The table below lists the basal-plane product of resistivity and mean free path, mean nearest-neighbour distance and density of 9 crystals of two elements, as calculated with WC in SIESTA. The mean atomic mass is included for reference. It is fixed by the formula and does not come from the calculations.

| crystal | basal-plane product of resistivity and mean free path (×10⁻¹⁶ Ω m²) | mean nearest-neighbour distance (Å) | density (g/cm³) | mean atomic mass (u) |
|---|---|---|---|---|
| Na2Li (P-3m1) | 13.441 | 3.37 | 0.925 | 17.64 |
| CaSi2 (CdI2 type) | 27.161 | 2.60 | 2.529 | 32.08 |
| LiAg (I4_1/amd) | 12.003 | 2.76 | 6.092 | 57.41 |
| AlAg (P4/mmm) | 8.087 | 2.84 | 6.856 | 67.43 |
| SrSi2 (CdI2 type) | 28.137 | 2.66 | 3.446 | 47.93 |
| PdTe2 (CdI2 type) | 12.055 | 2.73 | 8.170 | 120.54 |
| AuPd (P4/mmm) | 8.415 | 2.82 | 15.812 | 151.69 |
| CuPt (WC type) | 6.784 | 2.66 | 15.848 | 129.31 |
| LiPt (WC type) | 7.185 | 2.63 | 12.354 | 101.01 |

The largest basal-plane product of resistivity and mean free path in the table is found for SrSi2, at 28.137 ×10⁻¹⁶ Ω m², and the smallest basal-plane product of resistivity and mean free path for CuPt, at 6.784 ×10⁻¹⁶ Ω m². If the crystals are compared pairwise, the one with the higher density mostly has the smaller basal-plane product of resistivity and mean free path. The trend does not hold for SrSi2 and Na2Li: although SrSi2 has the higher density of the two (3.446 g/cm³ against 0.925 g/cm³), its basal-plane product of resistivity and mean free path of 28.137 ×10⁻¹⁶ Ω m² is larger than the 13.441 ×10⁻¹⁶ Ω m² of Na2Li.